### Crystals of space group Amm2: densities of states near the Fermi level

This table gives densities of states near the Fermi level for 10 crystals of space group Amm2. They were computed in VASP 6.6.1 at the LDA level. Before these calculations, all structures had been relaxed with PBEsol. Unlike the other columns, the mean atomic mass follows directly from each formula.

| crystal | mean atomic mass (u) | DOS within 0.2 eV of the Fermi level (states/eV per atom) |
|---|---|---|
| Ag4SiGeSb4 | 101.9 | 0.342 |
| Cu4SiGeSb4 | 84.2 | 0.454 |
| NbWO5 | 51.0 | 0.449 |
| Au4SiGeSb4 | 137.6 | 0.374 |
| Ni5PtSi3 | 63.6 | 0.263 |
| MoSiO5 | 29.1 | 0.167 |
| WGeO5 | 48.1 | 0.123 |
| CoNiB2 | 34.8 | 0.512 |
| Al3CoRhRu | 57.3 | 0.285 |
| Cu3Ag3Sn2 | 94.0 | 0.263 |

The highest density of states near the Fermi level in the table belongs to CoNiB2, at 0.512 states/eV per atom, and the lowest to WGeO5, at 0.123 states/eV per atom. Sorting the crystals by density of states near the Fermi level reveals no clear pattern in the mean atomic mass.